# Maximum gap near the Fermi level and outward shift of the neighbours of tin vacancies in crystals that contain sulfur

Below are maximum gap near the Fermi level and outward shift of the neighbours for 10 tin vacancies in crystals that contain sulfur. The values come from PBE calculations run in VASP.

<table>
<tr><th>crystal</th><th>crystal structure</th><th>defect</th><th>max. gap near the Fermi level (eV)</th><th>mean outward shift of neighbours (Å)</th></tr>
<tr><td>Sn2SeS3</td><td>Ima2</td><td>Sn vacancy (next to 4 S and 2 Se), cell of 23 atoms</td><td>0.9</td><td>0.32</td></tr>
<tr><td>GeSn2Te2S</td><td>P3m1</td><td>Sn vacancy (3-fold site), cell of 23 atoms</td><td>0.4</td><td>0.30</td></tr>
<tr><td>Sn3Te2S</td><td>P-3m1</td><td>Sn vacancy (next to 3 S and 3 Te), cell of 23 atoms</td><td>0.3</td><td>0.15</td></tr>
<tr><td>Sn4Pb2Se3S3</td><td>Pm</td><td>Sn vacancy (site 4 of 4), cell of 23 atoms</td><td>0.2</td><td>0.09</td></tr>
<tr><td>SnPbTeS</td><td>R3m</td><td>Sn vacancy, cell of 27 atoms</td><td>0.5</td><td>0.08</td></tr>
<tr><td>SnPb2SeS2</td><td>P3m1</td><td>Sn vacancy, +1% biaxial strain in the (0001) plane, cell of 23 atoms</td><td>0.3</td><td>0.07</td></tr>
<tr><td>Ge3SnSe3S</td><td>R3m</td><td>Sn vacancy, cell of 31 atoms</td><td>0.4</td><td>0.01</td></tr>
<tr><td>TiSn3Se2S6</td><td>Cm</td><td>Sn vacancy (next to 5 S and 1 Se), cell of 23 atoms</td><td>0.6</td><td>-0.15</td></tr>
<tr><td>TiSn3S8</td><td>R-3m</td><td>Sn vacancy, cell of 23 atoms</td><td>0.8</td><td>-0.15</td></tr>
<tr><td>SnSeS</td><td>Imma</td><td>Sn vacancy (next to 4 S and 2 Se), cell of 23 atoms</td><td>0.4</td><td>-0.22</td></tr>
</table>

In this table, maximum gap near the Fermi level and outward shift of the neighbours show no clear relation. Of all entries, the Sn vacancy in Sn2SeS3 shows the largest outward shift of the neighbours (0.32 Å) and the Sn vacancy in SnSeS the smallest (-0.22 Å).